# Defect formation energy and gap between filled and empty levels of point defects in crystals that contain gallium

So we have 9 point defects in crystals that contain gallium. For each, the table shows the defect formation energy and gap between filled and empty levels, calculated with PBEsol. The code was Quantum ESPRESSO.

```
crystal      crystal structure                                                                       defect  defect formation energy (eV)  gap between filled and empty levels (eV)
Al2GaInO6                   R3                                          Al-on-Ga antisite, cell of 40 atoms                         -2.88                                       3.2
Ga3AsP2                   P3m1                             As-on-P antisite (site 2 of 2), cell of 24 atoms                          0.21                                       1.2
Al2Ga3InP6                Pmm2                            In-on-Ga antisite (site 2 of 2), cell of 24 atoms                          0.41                                       1.3
Ga3In2N5                   R3m                            In-on-Ga antisite (site 3 of 3), cell of 30 atoms                          1.03                                       0.2
Al3GaO6                     R3                            Ga-on-Al antisite (site 2 of 3), cell of 40 atoms                          3.02                                       4.7
Al2Ga2InAs5                R3m                                  As vacancy (next to 4 Ga), cell of 29 atoms                          3.17                                       0.0
Al5GaP6                     Pm                                    P vacancy (site 6 of 6), cell of 23 atoms                          3.91                                       0.0
GaAlN2                    P3m1  Al interstitial, +1.6% biaxial strain in the (0001) plane, cell of 33 atoms                          8.24                                       0.0
Mg2Ga3InO8                R-3m                                                 Mg vacancy, cell of 27 atoms                          8.82                                       0.0
```

There are 3 crystals here that contain oxygen. On average their gap between filled and empty levels is 2.6 eV, against 0.5 eV for the remaining ones. Put the gap between filled and empty levels next to the defect formation energy. Mostly, when one goes up, the other goes down. But look at the Ga-on-Al antisite in Al3GaO6 and the As-on-P antisite in Ga3AsP2. The Ga-on-Al antisite in Al3GaO6 has the larger gap between filled and empty levels, 4.7 eV against 1.2 eV. Yet its defect formation energy is higher: 3.02 eV against 0.21 eV. These are neutral defects. Any atom added or removed comes from or goes to the pure element.